The table holds calculated Fermi velocity and density of states near the Fermi level. It covers 16 crystals that contain gallium. The calculations used PBE in GPAW. The geometries come from an earlier relaxation with PBEsol. Unlike the other columns, the mean atomic mass follows from the formula.

```json
[
  {"crystal": "AlGaPN (R3m)", "mean atomic mass (u)": 35.42, "mean Fermi velocity (×10⁵ m/s)": 5.315, "DOS within 0.2 eV of the Fermi level (states/eV per atom)": 0.152},
  {"crystal": "GaSbAsP (R3m)", "mean atomic mass (u)": 74.34, "mean Fermi velocity (×10⁵ m/s)": 4.090, "DOS within 0.2 eV of the Fermi level (states/eV per atom)": 0.208},
  {"crystal": "GaCu2Au (Heusler)", "mean atomic mass (u)": 98.45, "mean Fermi velocity (×10⁵ m/s)": 11.970, "DOS within 0.2 eV of the Fermi level (states/eV per atom)": 0.269},
  {"crystal": "GaInSbN (Pmm2)", "mean atomic mass (u)": 80.08, "mean Fermi velocity (×10⁵ m/s)": 7.577, "DOS within 0.2 eV of the Fermi level (states/eV per atom)": 0.280},
  {"crystal": "Ga3Au (Amm2)", "mean atomic mass (u)": 101.53, "mean Fermi velocity (×10⁵ m/s)": 10.586, "DOS within 0.2 eV of the Fermi level (states/eV per atom)": 0.349},
  {"crystal": "GaAlAs2 (R-3m)", "mean atomic mass (u)": 61.64, "mean Fermi velocity (×10⁵ m/s)": 7.395, "DOS within 0.2 eV of the Fermi level (states/eV per atom)": 0.500},
  {"crystal": "GaP (rock salt)", "mean atomic mass (u)": 50.35, "mean Fermi velocity (×10⁵ m/s)": 8.257, "DOS within 0.2 eV of the Fermi level (states/eV per atom)": 0.523},
  {"crystal": "ZnGaNi2 (P4/mmm)", "mean atomic mass (u)": 63.12, "mean Fermi velocity (×10⁵ m/s)": 5.332, "DOS within 0.2 eV of the Fermi level (states/eV per atom)": 0.524},
  {"crystal": "GaSb (rock salt)", "mean atomic mass (u)": 95.74, "mean Fermi velocity (×10⁵ m/s)": 11.636, "DOS within 0.2 eV of the Fermi level (states/eV per atom)": 0.560},
  {"crystal": "TiGaAgPd (F-43m)", "mean atomic mass (u)": 82.97, "mean Fermi velocity (×10⁵ m/s)": 3.053, "DOS within 0.2 eV of the Fermi level (states/eV per atom)": 0.573},
  {"crystal": "ScTaAlGa (Pmm2)", "mean atomic mass (u)": 80.65, "mean Fermi velocity (×10⁵ m/s)": 3.923, "DOS within 0.2 eV of the Fermi level (states/eV per atom)": 0.634},
  {"crystal": "ScNbGa2 (P4/mmm)", "mean atomic mass (u)": 69.33, "mean Fermi velocity (×10⁵ m/s)": 2.971, "DOS within 0.2 eV of the Fermi level (states/eV per atom)": 0.671},
  {"crystal": "ScGa2Mo (Pmm2)", "mean atomic mass (u)": 70.09, "mean Fermi velocity (×10⁵ m/s)": 3.152, "DOS within 0.2 eV of the Fermi level (states/eV per atom)": 0.696},
  {"crystal": "TiGaCo2 (P4/mmm)", "mean atomic mass (u)": 58.86, "mean Fermi velocity (×10⁵ m/s)": 2.709, "DOS within 0.2 eV of the Fermi level (states/eV per atom)": 0.697},
  {"crystal": "GaCo (R-3m)", "mean atomic mass (u)": 64.33, "mean Fermi velocity (×10⁵ m/s)": 3.820, "DOS within 0.2 eV of the Fermi level (states/eV per atom)": 0.747},
  {"crystal": "TiGa2 (P6/mmm)", "mean atomic mass (u)": 62.44, "mean Fermi velocity (×10⁵ m/s)": 2.697, "DOS within 0.2 eV of the Fermi level (states/eV per atom)": 0.880}
]
```

The density of states near the Fermi level and the Fermi velocity tend to move in opposite directions. A higher density of states near the Fermi level usually comes with a lower Fermi velocity. An exception: GaSb has a higher density of states near the Fermi level than GaSbAsP (0.560 states/eV per atom against 0.208 states/eV per atom). Its Fermi velocity is higher all the same (11.636 ×10⁵ m/s against 4.090 ×10⁵ m/s). The density of states near the Fermi level ranges from 0.152 states/eV per atom for AlGaPN to 0.880 states/eV per atom for TiGa2. For the 3 crystals that contain phosphorus, the density of states near the Fermi level averages 0.294 states/eV per atom. The remaining crystals average 0.568 states/eV per atom.